Calculations with SCAN in GPAW 26.7.0 provide the densities of states near the Fermi level of the 9 crystals of four elements shown in the table below. The geometries were not optimised in this step, having previously been relaxed with r2SCAN+D3(BJ). Unlike the other quantities, the mean atomic mass is not calculated but derived from the chemical formula. A calculation of this type says nothing about whether a given crystal can be made, and some of those listed here exist only on paper.

```
crystal	structure	DOS within 0.2 eV of the Fermi level (states/eV per atom)	mean atomic mass (u)
HfWTe2Se2	P-6m2	0.30	129.2
NbInTe2Se2	P-6m2	1.15	103.5
NbGaTe2Se2	P-6m2	1.09	96.0
ScNbTe2Se2	P-6m2	0.96	91.8
TaWSeS3	P3m1	0.41	90.0
NbAlTe2Se2	P-6m2	1.07	88.8
TaBiP2Cl2	P-6m2	0.52	87.1
TaNbSeS3	P3m1	0.83	74.8
ScTaP2Cl2	P-6m2	0.54	59.8
```

The density of states near the Fermi level ranges from 0.30 states/eV per atom for HfWTe2Se2 to 1.15 states/eV per atom for NbInTe2Se2. The density of states near the Fermi level and the mean atomic mass show no discernible correlation here. A regular increase in the density of states near the Fermi level is seen when a single element is replaced by heavier members of its group: NbAlTe2Se2 1.07 states/eV per atom, NbGaTe2Se2 1.09 states/eV per atom, NbInTe2Se2 1.15 states/eV per atom. Separating out the 5 crystals that contain niobium gives a mean density of states near the Fermi level of 1.02 states/eV per atom for this group and 0.44 states/eV per atom for the others.